Computed volume per atom and density for a set of crystals that contain vanadium

For 14 crystals that contain vanadium, the table reports the volume per atom and density. All entries come from PBEsol calculations that we run in VASP.

```
crystal	structure	volume per atom (Å³)	density (g/cm³)
Ca2VN3	C2/c	13.740	3.487
HfV2O7	Pa-3	17.434	3.737
NbVMn2O7	Cm	12.973	4.256
Ti3VC2N2	Cm	9.339	5.481
VBeAg2Se4	I-4	21.992	5.583
VC	P6_3/mmc	9.075	5.759
BiVO4	Cmmm	12.679	7.071
VNiTe4	P2_1/m	23.782	7.215
VZn3	Fmmm	13.807	7.429
VGaSb	P3_112	16.627	8.070
VMoGe3As	Cm	14.669	8.296
VCrNi8	P4/m	10.546	9.014
VRu	CsCl type	13.095	9.638
Ta3NbV2N6	P321	10.545	10.782
```

The volume per atom ranges from 9.075 Å³ for VC to 23.782 Å³ for VNiTe4. The density and the volume per atom show no clear relation in this table.

The density follows from the mean atomic mass over the volume per atom. For masses in u and volumes in Å³, the factor 1.6605 converts this ratio to g/cm³. We split the table into the 3 crystals that contain nitrogen and the others. Their mean volume per atom is 11.208 Å³ and 15.153 Å³, respectively. Ti3VC2N2 and VBeAg2Se4 show that a similar density (5.481 g/cm³, 5.583 g/cm³) does not imply a similar volume per atom (9.339 Å³, 21.992 Å³).